Crystals of four elements, effective electron mass and band gap from calculation

The effective electron mass and band gap of 10 crystals of four elements were calculated with mBEEF in VASP 6.6.1 and are tabulated below. Structural relaxation preceded the calculations and was done with HSE06. Mean atomic mass is fixed by the formula and needs no calculation.

```
crystal       structure  electron mass (mₑ)  mean atomic mass (u)  band gap (eV)
ZnHg2PbSe4          R3m               0.099                 123.7          0.392
ZnHg2PbS4           R3m               0.184                 100.2          0.881
Mg2Ge2Sb3As          C2               0.080                  79.3          0.749
MgGeSbAs     I2_12_12_1               0.088                  73.4          0.789
ZnSnAsP      I2_12_12_1               0.058                  72.5          0.750
Mg2Ge2SbAs3          C2               0.103                  67.5          1.009
Zn2Cd2SeS3          R3m               0.176                  66.3          1.901
GaInAg2O4          P2/c               0.319                  58.0          0.784
GaInAg2O4          P2/m               0.319                  58.0          0.727
Cu2SiSeS2          Imm2               0.357                  49.7          0.663
```

The largest effective electron mass, 0.357 mₑ, belongs to Cu2SiSeS2, the smallest, 0.058 mₑ, to ZnSnAsP. In most cases the mean atomic mass is lower where the effective electron mass is larger. ZnHg2PbSe4 departs from this: its effective electron mass is larger than that of ZnSnAsP (0.099 mₑ against 0.058 mₑ), yet its mean atomic mass is higher (123.7 u against 72.5 u). The 4 crystals that contain arsenic have a mean effective electron mass of 0.082 mₑ, the others one of 0.242 mₑ.